### Calculated effective hole mass and band gap for crystals that contain cadmium

This table covers 7 crystals that contain cadmium. Its columns give the effective hole mass and band gap. The numbers come from MS2 calculations run in VASP 6.6.1. Keep in mind how the structures were prepared. They were relaxed earlier with r2SCAN. One column is different from the others. The mean atomic mass comes from the formula, not from the calculations.

\begin{tabular}{lrrrr}
\hline
crystal & structure & hole mass (mₑ) & mean atomic mass (u) & band gap (eV) \\
\hline
Mg5Cd2Se7 & Immm & 0.878 & 64.22 & 0.686 \\
Cd6SeS5 & Cm & 0.398 & 76.14 & 1.340 \\
K4CdP2 & R-3m & 2.425 & 47.25 & 1.161 \\
Cd12TeSeS10 & P1 & 0.404 & 78.17 & 1.090 \\
Cd6HgTe6Se & Cm & 0.149 & 122.83 & 0.590 \\
MgAl2Ga2CdO8 & Imm2 & 2.211 & 32.72 & 3.054 \\
ZnCd6Te6Se & Cm & 0.190 & 113.17 & 0.910 \\
\hline
\end{tabular}

The mean atomic mass and the effective hole mass tend to move in opposite directions. Where the mean atomic mass is higher, the effective hole mass is usually smaller. A few crystals may not follow this. Take K4CdP2 and MgAl2Ga2CdO8 as a counterexample. Their mean atomic mass values are 47.25 u and 32.72 u. Their effective hole mass values are 2.425 mₑ and 2.211 mₑ. So K4CdP2 has the higher mean atomic mass, but its effective hole mass is larger.

Calculations like these cannot tell us whether every one of these crystals can be made. Some of them exist only on paper.